Below you will find 13 crystals of space group Pmmm that contain rhodium, each with its lattice parameter b and lattice parameter a as calculated in UPET with PET-OMat-S.

| crystal | b (Å) | a (Å) |
|---|---|---|
| Ti4Al7Rh | 3.99 | 3.887 |
| NbCoRhRu | 3.82 | 3.792 |
| AlFePtRh | 4.09 | 3.349 |
| Hf2GaRh | 3.59 | 3.180 |
| MnAlNiRh | 4.08 | 3.070 |
| TiAlCoRh | 4.17 | 3.029 |
| Al3RhRu2 | 4.24 | 3.006 |
| Ti2GaRh | 3.73 | 2.956 |
| Nb2GaRh | 4.07 | 2.882 |
| AlCuRh | 4.02 | 2.861 |
| RhIr | 3.85 | 2.724 |
| CuRh3 | 3.74 | 2.716 |
| AlCo2Rh | 3.66 | 2.665 |

The lattice parameter a does not follow the lattice parameter b in any obvious way in this set. Ti4Al7Rh has the largest lattice parameter a in the table, at 3.887 Å. The smallest lattice parameter a belongs to AlCo2Rh, at 2.665 Å.